## Notes on defect formation energy and density of states near the Fermi level of point defects in crystals that contain tin

I ran PBE calculations in Quantum ESPRESSO 7.5 for 6 point defects in crystals that contain tin and collected their defect formation energy and density of states near the Fermi level in the table below.

| crystal | crystal structure | defect | defect formation energy (eV) | DOS within 0.4 eV of the Fermi level (states/eV per atom) |
|---|---|---|---|---|
| Ba2NbSnO6 | P4/mmm | O vacancy (next to 2 Sn), cell of 29 atoms | 2.8 | 0.07 |
| Ti5SnN6 | C2/m | Ti vacancy (site 3 of 3), cell of 23 atoms | 2.3 | 0.37 |
| Ni3Cu2AgSn2 | Cmmm | Sn vacancy (site 1 of 2), cell of 31 atoms | 1.8 | 0.56 |
| Ni3Sn | P6_3/mmc | Ni vacancy, cell of 23 atoms | 0.8 | 0.83 |
| Au5Sn | R32 | Au vacancy (next to 9 Au and 3 Sn), cell of 23 atoms | 0.2 | 0.30 |
| Ge7Sn | Pmm2 | Ge-on-Sn antisite, cell of 32 atoms | -0.2 | 0.06 |

The density of states near the Fermi level and the defect formation energy do not appear to be related in any clear way here. The density of states near the Fermi level ranges from 0.06 states/eV per atom for the Ge-on-Sn antisite in Ge7Sn to 0.83 states/eV per atom for the Ni vacancy in Ni3Sn.